The following table gives distance to the site's neighbours and change in volume per atom for 14 phosphorus-doped crystals. The values were obtained with PBE, as implemented in VASP 6.6.1.

| crystal | crystal structure | defect | mean distance to neighbours (Å) | change in volume (%) |
|---|---|---|---|---|
| MoSn3S8 | R-3m | P-doped, cell of 24 atoms | 2.6439 | 0.1 |
| InSb | zinc blende | P-doped, cell of 32 atoms | 2.6419 | -2.0 |
| MgCd2Se3 | P3m1 | P-doped, cell of 24 atoms | 2.5429 | -1.1 |
| Hf3InN4 | Pm-3m | P-doped, cell of 32 atoms | 2.4669 | 3.6 |
| ZnCdSeS | P3m1 | P-doped, cell of 32 atoms | 2.4627 | -1.0 |
| Zn3CdS4 | P3m1 | P-doped, cell of 32 atoms | 2.4515 | 0.0 |
| Si3Ge2 | Cm | P-doped, cell of 30 atoms | 2.3881 | -0.5 |
| Si11Sn | P3m1 | P-doped, cell of 48 atoms | 2.3764 | -0.4 |
| Si | Cmcm | P-doped, cell of 36 atoms | 2.3547 | -0.5 |
| SiSnC2 | P6_3mc | P-doped, cell of 32 atoms | 2.3507 | 3.5 |
| Si5GeC6 | P3m1 | P-doped, cell of 48 atoms | 2.1988 | 2.5 |
| S | P3_221 | P-doped, cell of 27 atoms | 2.1239 | 2.6 |
| Cu3AsS4 | Pmn2_1 | P-doped, cell of 32 atoms | 2.1183 | -1.4 |
| B2SeC | R3m | P-doped, cell of 28 atoms | 1.9096 | -2.2 |

Within this set, knowing the distance to the site's neighbours of a crystal says little about its change in volume per atom. A similar distance to the site's neighbours does not imply a similar change in volume per atom: P-doped Hf3InN4 and P-doped Zn3CdS4 have 2.4669 Å and 2.4515 Å in the first, but 3.6 % and 0.0 % in the second. Among these crystals, the distance to the site's neighbours is largest for P-doped MoSn3S8, at 2.6439 Å, and smallest for P-doped B2SeC, at 1.9096 Å.